# Films with (010) faces that contain tin: work function, mean nearest-neighbour distance and surface energy

The table below lists the work function, mean nearest-neighbour distance and surface energy of 10 films with (010) faces that contain tin, calculated with PBEsol in the unnamed plane-wave code.

| crystal | crystal structure | film | work function (eV) | mean nearest-neighbour distance (Å) | surface energy (J/m²) |
|---|---|---|---|---|---|
| AuPdSn8(010) | C222 | 17.3 Å | 4.06 | 2.776 | 0.48 |
| Cu2SnTe3(010) | Imm2 | 19.3 Å | 4.50 | 2.563 | 0.35 |
| CuAg2Sn(010) | Pm | 6.9 Å | 4.57 | 2.735 | 0.84 |
| InSn(010) | C2/m | 8.4 Å | 4.03 | 3.205 | 0.50 |
| Y2Al3SiSn(010) | Cm | 4.1 Å | 4.19 | 2.712 | 1.25 |
| Cu3AuSn4(010) | C2/m | 8.4 Å | 4.57 | 2.584 | 0.95 |
| SiSn2Pb(010) | P2_1/m | 4.4 Å | 4.12 | 2.771 | 0.44 |
| InAgSn(010) | Amm2 | 3.5 Å | 4.09 | 2.790 | 0.60 |
| SnPb4Se5(010) | R-3m | 6.4 Å | 4.14 | 2.812 | 0.55 |
| Ni3Sn3Bi(010) | Cm | 10.2 Å | 4.47 | 2.563 | 1.09 |

Averaged over the 3 crystals that contain copper, the work function is 4.55 eV. The remaining crystals average 4.16 eV. As a rule, the larger the work function, the smaller the mean nearest-neighbour distance, though not without exceptions. Not every pair follows this. For CuAg2Sn(010) and Ni3Sn3Bi(010) the work function is 4.57 eV and 4.47 eV, and the mean nearest-neighbour distance is 2.735 Å and 2.563 Å, so CuAg2Sn(010) has the larger work function but the larger mean nearest-neighbour distance.